**Elastic constant C12, elastic constant C13 and volume per atom, calculated for crystals of four elements**

Calculated with rigid-ion Morse in LAMMPS, the elastic constant C12, elastic constant C13 and volume per atom of 9 crystals of four elements are listed here.

```
crystal	structure	C12 (GPa)	C13 (GPa)	volume per atom (Å³)
SrCaGe2O6	P4/mmm	160	156.33	10.87
CaMgFe4O8	R3m	126	123.33	10.96
Ba3TiSn2O9	P4/mmm	105	107.96	13.64
Sr3ZrTi2O9	P4/mmm	96	105.41	12.94
ZnAl2SnO6	P-6m2	856	104.44	10.71
Ba4CaSn5O15	P4/mmm	97	94.40	13.82
MgZnSn2O6	R3	115	81.43	11.34
BaSrTiO4	I4mm	76	75.05	14.61
Ca2ZrSnO6	P4/mmm	148	71.70	13.50
```

- Of all entries, BaSrTiO4 has the largest volume per atom (14.61 Å³) and ZnAl2SnO6 the smallest (10.71 Å³).
- A higher elastic constant C12 tends to go with a smaller volume per atom, with some exceptions.
- An exception is Ba3TiSn2O9. Its elastic constant C12, 105 GPa, is higher than that of Sr3ZrTi2O9, 96 GPa, but its volume per atom, 13.64 Å³, is larger than the 12.94 Å³ of Sr3ZrTi2O9.
- For the 3 crystals that contain barium, the volume per atom averages 14.02 Å³. The remaining crystals average 11.72 Å³.